For 11 films that contain oxygen, the work function and density of states near the Fermi level were calculated with VASP at the r2SCAN level and are given in the table. The geometries were taken from earlier relaxations with PBEsol.

| crystal | crystal structure | film | work function (eV) | DOS within 0.2 eV of the Fermi level (states/eV per atom) |
|---|---|---|---|---|
| Ca2CuCl2O2(100) | I4/mmm | 3.8 Å | 5.332 | 0.19 |
| HfTiW2O8(010) | Cmmm | 3.4 Å | 4.786 | 0.52 |
| CuPtO2(110) | Pmna | 8.2 Å | 5.094 | 0.59 |
| Ti3O2(10-11) | R-3c | 6.3 Å | 2.911 | 0.68 |
| TiRuO4(110) | I4_1md | 6.9 Å | 6.533 | 0.74 |
| IrO2(100) | rutile | 11.2 Å | 6.224 | 0.78 |
| SrRuO3(001) | Pnma | 8.3 Å | 4.614 | 0.85 |
| AuO2(001) | – | 7 Å, Au at the surface | 6.620 | 0.90 |
| NaO2(010) | Pnnm | 5.6 Å | 5.123 | 1.03 |
| Ce2O3(0001) | – | 12 Å, O at the surface | 2.541 | 1.43 |
| Rb3Ba2O10(100) | – | 10 Å, Ba at the surface | 3.782 | 1.82 |

The values show no clear connection between work function and density of states near the Fermi level. The work function ranges from 2.541 eV for Ce2O3(0001) to 6.620 eV for AuO2(001).